Below are 11 crystals of three elements with their bulk modulus and band gap, calculated with PBEsol+D3(BJ) using the unnamed code. No calculation was needed for the mean atomic mass. It is fixed by each formula.

| crystal | bulk modulus (GPa) | mean atomic mass (u) | band gap (eV) |
|---|---|---|---|
| KNiF3 (cubic perovskite) | 90 | 31 | 0.4 |
| CuInS2 (chalcopyrite) | 83 | 61 | 0.1 |
| CsPbF3 (cubic perovskite) | 47 | 79 | 2.5 |
| Bi4Ge3O12 (I-43d) | 62 | 66 | 3.6 |
| MgCO3 (R-3c) | 111 | 17 | 5.0 |
| GeNi2O4 (spinel) | 219 | 36 | 0.6 |
| LiInTe2 (chalcopyrite) | 30 | 94 | 1.6 |
| CsPbI3 (cubic perovskite) | 20 | 144 | 1.0 |
| KZnF3 (cubic perovskite) | 84 | 32 | 3.8 |
| MgO2H2 (P-3m1) | 63 | 12 | 4.6 |
| CdAl2O4 (spinel) | 194 | 33 | 2.8 |

The bulk modulus mostly goes down as the mean atomic mass goes up. GeNi2O4 and MgO2H2 are an exception. GeNi2O4 has a higher mean atomic mass than MgO2H2 (36 u and 12 u), but a higher bulk modulus (219 GPa and 63 GPa). By bulk modulus, GeNi2O4 comes out on top with 219 GPa and CsPbI3 at the bottom with 20 GPa.